Films with (001) faces that contain tungsten: density of states near the Fermi level, mean nearest-neighbour distance and work function

In this table, 15 films with (001) faces that contain tungsten appear with their density of states near the Fermi level, mean nearest-neighbour distance and work function. None of the numbers were measured. All were calculated with PBE in GPAW 26.7.0.

| crystal | crystal structure | film | DOS within 0.2 eV of the Fermi level (states/eV per atom) | mean nearest-neighbour distance (Å) | work function (eV) |
|---|---|---|---|---|---|
| Ti2W7(001) | – | 14 Å, Ti at the surface | 0.802 | 2.730 | 3.487 |
| W(001) | bcc | 14.3 Å | 0.816 | 2.707 | 4.127 |
| WMo(001) | P2_1/m | 15.6 Å | 0.644 | 2.658 | 4.148 |
| HfWMoSi6(001) | – | 10 Å, Hf at the surface | 0.448 | 2.565 | 4.247 |
| V2WB3(001) | – | 9 Å, W at the surface | 0.558 | 2.005 | 4.287 |
| VW2Si6(001) | Fmmm | 20.4 Å | 0.464 | 2.560 | 4.324 |
| TaW2Si6(001) | Fmmm | 13.8 Å | 0.476 | 2.585 | 4.378 |
| W3Si4Ge2(001) | – | 12 Å, Ge at the surface | 0.660 | 2.623 | 4.485 |
| WB(001) | Cmcm | 6.2 Å | 0.616 | 2.058 | 4.485 |
| WSi2(001) | I4/mmm | 11.8 Å | 0.521 | 2.578 | 4.501 |
| WGe2(001) | I4/mmm | 8.3 Å | 0.665 | 2.692 | 4.525 |
| WSiGe(001) | – | 8 Å, Ge at the surface | 0.600 | 2.633 | 4.542 |
| TaNbWGe6(001) | – | 14 Å, W at the surface | 0.524 | 2.600 | 4.604 |
| W2MoSi6(001) | – | 10 Å, W at the surface | 0.516 | 2.573 | 4.895 |
| IrW(001) | Pmma | 9.7 Å | 0.857 | 2.708 | 5.103 |

At the top end of the mean nearest-neighbour distance range stands Ti2W7(001) with 2.730 Å. The bottom end is V2WB3(001) with 2.005 Å. A larger mean nearest-neighbour distance usually goes with a higher density of states near the Fermi level in this table, with some exceptions. Not every pair follows this. TaW2Si6(001) has a larger mean nearest-neighbour distance than WB(001), 2.585 Å against 2.058 Å, yet its density of states near the Fermi level is lower: 0.476 states/eV per atom against 0.616 states/eV per atom. For WGe2(001) the mean nearest-neighbour distance is 2.692 Å, for IrW(001) it is 2.708 Å, almost the same. The density of states near the Fermi level differs clearly, with 0.665 states/eV per atom for WGe2(001) and 0.857 states/eV per atom for IrW(001).